## A table of density, transverse speed of sound and maximum zone-centre phonon frequency without LO shift for crystals of space group P-3m1 that contain oxygen

This table shows the density, transverse speed of sound and maximum zone-centre phonon frequency without LO shift of 12 crystals of space group P-3m1 that contain oxygen. None of the values is measured: all were calculated in SevenNet with SevenNet-l3i5+D3(BJ). Whether all of these crystals can be made is a question that calculations of this kind leave open, and some of them exist only on paper.

```
crystal    density (g/cm³)  transverse speed of sound (km/s)  max. phonon at Γ, no LO shift (cm⁻¹)
LaScAl2O6             4.71                               3.7                                795.80
AlGaCu2O4             5.69                               3.4                                782.65
ScAlCu2O4             4.82                               3.2                                769.02
Mg2GeO4               3.97                               4.0                                768.98
LuScAl2O6             5.69                               4.1                                762.74
AlInCu2O4             5.83                               2.9                                762.69
ScAl2InO6             4.80                               4.4                                756.61
ScGaCu2O4             5.34                               3.0                                748.49
ScAl2GaO6             4.36                               4.7                                744.67
GaInCu2O4             6.26                               2.7                                712.62
ScGa2InO6             5.74                               3.6                                644.46
Zr2GeO6               6.12                               3.3                                604.30
```

The density and the transverse speed of sound tend to move in opposite directions: where the density is higher, the transverse speed of sound is mostly lower. An exception is ScGa2InO6. Its density (5.74 g/cm³) is higher than that of ScAlCu2O4 (4.82 g/cm³), while its transverse speed of sound (3.6 km/s) is higher than that of ScAlCu2O4 (3.2 km/s).